Point defects in crystals that contain aluminium: gap between filled and empty levels and maximum atomic spin moment

This table gives gap between filled and empty levels and maximum atomic spin moment for 7 point defects in crystals that contain aluminium. Calculations done in VASP at the rSCAN level. Before these runs, all structures were relaxed with PBEsol.

| crystal | crystal structure | defect | gap between filled and empty levels (eV) | max. spin moment of an atom (μB) |
|---|---|---|---|---|
| Al2SeS | – | Al-on-Se antisite, sheet, cell of 36 atoms | 0.0 | 0.057 |
| AlInAsP | R3m | As interstitial, cell of 29 atoms | 0.2 | 0.172 |
| Al2AsP | P-4m2 | Al-on-As antisite, cell of 32 atoms | 0.3 | 0.182 |
| Al2O3 | R-3c | H interstitial, cell of 41 atoms | 3.0 | 0.369 |
| GaAl3N4 | C222 | Ga vacancy, −2.4% biaxial strain in the (110) plane, cell of 31 atoms | 0.3 | 0.491 |
| Al3GaB2N6 | P31m | B vacancy, cell of 35 atoms | 0.9 | 0.503 |
| Al2B3N5 | R3m | B vacancy (site 3 of 3), cell of 39 atoms | 0.4 | 0.597 |

- Trend: larger gap between filled and empty levels, larger maximum atomic spin moment. It holds for most rows, not all.
- The H interstitial in Al2O3 is an exception with respect to the B vacancy in Al2B3N5. Its gap between filled and empty levels is larger (3.0 eV against 0.4 eV), but its maximum atomic spin moment is smaller (0.369 μB against 0.597 μB).
- Gap between filled and empty levels runs from 0.0 eV for the Al-on-Se antisite in Al2SeS up to 3.0 eV for the H interstitial in Al2O3.